Surface energy and mean nearest-neighbour distance of films that contain oxygen

The table below collects the surface energy and mean nearest-neighbour distance for 11 films that contain oxygen, computed with MACE-MPA-0+D3(BJ) in MACE.

```
crystal         crystal structure    film  surface energy (J/m²)  mean nearest-neighbour distance (Å)
TaNO(001)                  P2_1/c  10.3 Å                   1.89                               1.9717
In2O3(0001)                  R-3c  12.3 Å                   1.47                               2.1035
ZrZnO3(11-20)                 R3c  10.6 Å                   1.45                               1.9883
ScAlO3(001)                  C2/m  19.2 Å                   1.34                               1.9191
Ag2O3(010)                   Fdd2   9.6 Å                   1.08                               2.0165
In2Si2O7(110)                C2/m  15.6 Å                   1.05                               1.7296
TaAlO4(010)                  Pbcn   5.7 Å                   1.04                               1.8113
CaO(001)                rock salt  14.2 Å                   1.03                               2.3706
ZrTiPb2O6(010)               Amm2  12.0 Å                   1.01                               2.0473
Ba2LiReO6(110)              Fm-3m  11.4 Å                   0.95                               2.0831
ZnSnO3(100)                  C2/m  12.6 Å                   0.94                               1.9745
```

If we look down the mean nearest-neighbour distance column, CaO(001) has the largest mean nearest-neighbour distance, 2.3706 Å, while In2Si2O7(110) has the smallest mean nearest-neighbour distance, 1.7296 Å. There is no obvious connection in this table between the mean nearest-neighbour distance of a crystal and its surface energy. Now ZrZnO3(11-20) and ZnSnO3(100) are almost equal in mean nearest-neighbour distance, 1.9883 Å and 1.9745 Å, yet their surface energy differs clearly, 1.45 J/m² against 0.94 J/m².